10 crystals that contain aluminium. Columns: minimum optical phonon frequencies. Values calculated with MACE-MPA-0, run in MACE 0.3.16. Note on mean atomic mass: derived from the formula only.

| crystal | mean atomic mass (u) | min. optical phonon at Γ (cm⁻¹) |
|---|---|---|
| AlGa3Ag4O8 (P-3m1) | 50 | 27.0 |
| Y2Al3BN6 (P3m1) | 29 | -116.0 |
| GdAlGa2O6 (Cm) | 42 | 63.0 |
| Al2TeC (I-42d) | 48 | 86.5 |
| Al7Ni3WMo (P312) | 54 | 83.7 |
| Al5NiAg2 (Pmm2) | 51 | 53.9 |
| BaAl2RuO6 (R32) | 39 | -268.4 |
| TaAl3Ru2 (P4mm) | 77 | 100.1 |
| LaYAl2O6 (Fm-3m) | 38 | -224.7 |
| Al2Ga3As4N (R3m) | 58 | 42.5 |

In most rows a higher minimum optical phonon frequency goes with a higher mean atomic mass. Exception: Al2TeC has the higher minimum optical phonon frequency (86.5 cm⁻¹ vs 42.5 cm⁻¹ for Al2Ga3As4N), but its mean atomic mass is lower (48 u vs 58 u).

In the table below, a negative phonon frequency stands for an imaginary one. Where such a value appears, the structure is not stable as given.